## Crystals of 5 elements and their elastic constant C33, minimum direct gap, bulk modulus and Poisson's ratio

Listed here are 9 crystals of 5 elements with their elastic constant C33, minimum direct gap, bulk modulus and Poisson's ratio. All values were calculated with PBEsol in the unnamed plane-wave code.

| crystal | structure | C33 (GPa) | minimum direct gap (eV) | bulk modulus (GPa) | Poisson's ratio |
|---|---|---|---|---|---|
| BaTa2Al2Pb3O12 | I4mm | 283.65 | 1.68 | 184.31 | 0.251 |
| Li4TaV2BiO12 | R3 | 218.57 | 1.55 | 105.55 | 0.287 |
| Sr3TaAl3Si2O14 | P321 | 204.92 | 4.70 | 103.35 | 0.284 |
| Sr3TaGa3Si2O14 | P321 | 193.86 | 4.06 | 100.82 | 0.299 |
| ZnCuAgSiS4 | I-4 | 108.52 | 1.09 | 82.67 | 0.346 |
| ZnCuAgGeS4 | I-4 | 102.85 | 0.31 | 77.97 | 0.342 |
| Y3ScIn4B4N12 | P3m1 | 91.58 | 0.35 | 85.51 | 0.263 |
| TiZnCuAgS4 | I-4 | 91.26 | 0.94 | 80.47 | 0.405 |
| BaSrCa2Sb2O | I4mm | 68.47 | 0.53 | 44.76 | 0.231 |

There is a tendency for the minimum direct gap to be larger where the bulk modulus is higher. This does not hold for BaTa2Al2Pb3O12 and Sr3TaAl3Si2O14. The bulk modulus of BaTa2Al2Pb3O12 is higher (184.31 GPa against 103.35 GPa), while its minimum direct gap is smaller (1.68 eV against 4.70 eV). An exception of the same kind is Li4TaV2BiO12 compared with Sr3TaGa3Si2O14. Here Li4TaV2BiO12 has the higher bulk modulus (105.55 GPa against 100.82 GPa for Sr3TaGa3Si2O14), and its minimum direct gap is nevertheless smaller (1.55 eV against 4.06 eV). The 3 crystals that contain silicon have a mean minimum direct gap of 3.28 eV, while the others average 0.89 eV.